## Crystals of space group I-4 and their calculated minimum direct gap, volume per atom, density and effective electron mass

For 8 crystals of space group I-4, I calculated the minimum direct gap, volume per atom, density and effective electron mass with r2SCAN+D3(BJ), using the unnamed code. The values are collected below.

```
crystal     minimum direct gap (eV)  volume per atom (Å³)  density (g/cm³)  electron mass (mₑ)
Ca2SiGeN4                       4.4                 12.36             3.98               0.369
LiGeBO4                         5.9                  9.85             3.72               0.580
CuAu2PS4                        0.8                 19.21             6.66               0.147
ZrHf2TiO8                       4.1                 10.86             7.95               2.973
CuAg2PS4                        1.7                 19.53             4.66               0.233
Sc2TaVO8                        2.9                 10.58             5.88               3.418
LiIn2AgTe4                      1.3                 32.98             5.38               0.146
NbSbS4                          0.7                 28.07             3.38               0.831
```

The minimum direct gap and the volume per atom broadly move in opposite directions. Crystals with a larger minimum direct gap mostly have a smaller volume per atom. Compare Ca2SiGeN4 with Sc2TaVO8. The minimum direct gap is 4.4 eV for Ca2SiGeN4 and 2.9 eV for Sc2TaVO8, so it is larger for Ca2SiGeN4, yet the volume per atom of Ca2SiGeN4, 12.36 Å³, is larger than the 10.58 Å³ of Sc2TaVO8. A mean minimum direct gap of 1.1 eV is found for the 3 crystals that contain sulfur, compared with 3.7 eV for the remainder. NbSbS4 shows the smallest minimum direct gap (0.7 eV), and LiGeBO4 the largest (5.9 eV).